# Results for crystals with the hcp structure: lattice parameter c and transverse speed of sound

Calculations with MACE-MPA-0 in MACE give the lattice parameter c and transverse speed of sound listed below for 7 crystals with the hcp structure.

```
crystal   c (Å)  transverse speed of sound (km/s)
Be       3.5384                              8.30
Os       4.3269                              3.65
Co       4.0263                              3.21
Li       4.9469                              3.14
Ni       4.0602                              3.06
Tc       4.3588                              2.81
Zn       4.9845                              1.76
```

- The table shows a tendency for the lattice parameter c to be smaller in crystals whose transverse speed of sound is higher.
- One exception concerns Os and Co. The transverse speed of sound is higher for Os (3.65 km/s) than for Co (3.21 km/s), while the lattice parameter c of Os, at 4.3269 Å, is larger than that of Co, at 4.0263 Å.
- Of all crystals listed, Be has the highest transverse speed of sound (8.30 km/s), while Zn has the lowest (1.76 km/s).